# Films with (11-20) faces, calculated band gap, electron affinity and ionisation energy

Below are 12 films with (11-20) faces with their band gap, electron affinity and ionisation energy. Each value was computed in GPAW at the revPBE level. Structures come from an earlier relaxation with PBE.

```
crystal           crystal structure                     film  band gap (eV)  electron affinity (eV)  ionisation energy (eV)
AlInSbP(11-20)                  R3m                    8.5 Å           0.95                   3.887                    4.84
KNaCl2(11-20)                  R-3m                    4.3 Å           4.51                   1.529                    6.04
Hg2TeSe(11-20)                 P3m1                    9.1 Å           0.82                   4.420                    5.25
GaAlSb2(11-20)                  R3m                    8.8 Å           0.81                   3.669                    4.48
GaInP2(11-20)                  P3m1                    4.0 Å           1.99                   3.610                    5.60
CaClF(11-20)               P6_3/mmc                    7.8 Å           5.40                   1.543                    6.94
GaInSbAs(11-20)                P3m1                    8.7 Å           1.00                   3.820                    4.82
BN(11-20)                  wurtzite                    3.8 Å           2.23                   3.852                    6.08
Y2Al2SeO5(11-20)                  –  11 Å, Se at the surface           2.84                   4.060                    6.90
MgHgS2(11-20)                   R3m                    6.2 Å           1.81                   3.995                    5.81
NaBiSeS(11-20)                  R3m                    6.2 Å           0.78                   3.803                    4.58
BaSrF4(11-20)                  R-3m                    8.6 Å           5.40                   0.889                    6.29
```

In most cases, where the band gap is larger, the ionisation energy is higher. GaInSbAs(11-20) goes against this. Its band gap is larger than that of Hg2TeSe(11-20) (1.00 eV against 0.82 eV). Yet its ionisation energy is lower (4.82 eV against 5.25 eV).